We consider 10 sheets that contain arsenic. Their minimum direct gap, electron affinity and ionisation energy were calculated at the r2SCAN level with GPAW 26.7.0 and are listed in the table.

| crystal | minimum direct gap (eV) | electron affinity (eV) | ionisation energy (eV) |
|---|---|---|---|
| PbAsSe | 1.00 | 5.0 | 6.0 |
| GaAs | 1.57 | 4.8 | 5.4 |
| Sb2AsPSe8 | 0.76 | 4.7 | 5.5 |
| Sb2AsPS8 | 1.44 | 4.6 | 5.9 |
| BiAsTe2Se | 0.99 | 4.6 | 5.3 |
| Ga3As2N | 0.65 | 4.3 | 4.9 |
| As2Te3 | 0.85 | 4.2 | 4.8 |
| BAs | 0.98 | 4.1 | 5.1 |
| SnAsSe | 2.07 | 4.0 | 6.1 |
| SbAsI6 | 2.37 | 4.0 | 6.3 |

As a rule, though not without exceptions, the crystals with the larger minimum direct gaps also show the higher ionisation energies. Compared with PbAsSe, GaAs has a larger minimum direct gap (1.57 eV versus 1.00 eV) but an ionisation energy that is lower (5.4 eV versus 6.0 eV), contrary to the general tendency. Among these crystals, SbAsI6 has the largest minimum direct gap, 2.37 eV, and Ga3As2N the smallest, 0.65 eV.